Sheets that contain sulfur with their calculated mean nearest-neighbour distance, minimum direct gap and energy above the bulk

The mean nearest-neighbour distance, minimum direct gap and energy above the bulk of 17 sheets that contain sulfur are collected here. Each value is the result of a calculation with PBE+D3(BJ) in VASP 6.6.1.

```
crystal	form	mean nearest-neighbour distance (Å)	minimum direct gap (eV)	energy above the bulk (J/m²)
Zr3Se2S4	2 layers	2.5780	0.8	0.43
W2Mo2SeS7	2 layers	2.4128	1.4	0.57
ZrHfSeS3	single layer	2.5631	0.8	0.40
Bi2Se2S	3 layers	2.8768	0.4	0.40
GeSeS	single layer	2.4792	0.7	0.37
CeZrS2O2	single layer	2.3679	1.1	0.39
Sn3SeS5	3 layers	2.5953	1.3	0.35
Ta2ZnS4	single layer	2.4763	0.9	0.58
Mo3Te2S4	single layer	2.4697	1.6	0.60
Mo2Se3S	single layer	2.4651	1.6	0.54
PtS2	3 layers	2.3894	1.1	0.61
Bi2Sb2Se3S3	2 layers	2.7942	0.4	0.40
Bi2Sb2TeSe4S	2 layers	2.8297	0.4	0.42
W4Se3S5	single layer	2.4404	1.8	0.57
GeS2	3 layers	2.2474	1.5	0.33
WS3	3 layers	2.2024	1.1	0.43
HfPt2Se5S	single layer	2.5102	1.0	0.48
```

There is a broad trend in the table. A larger mean nearest-neighbour distance tends to go with a smaller minimum direct gap, though not in every case. Not every crystal fits. Mo3Te2S4 has the larger mean nearest-neighbour distance (2.4697 Å, against 2.2024 Å for WS3) but the larger minimum direct gap (1.6 eV, against 1.1 eV).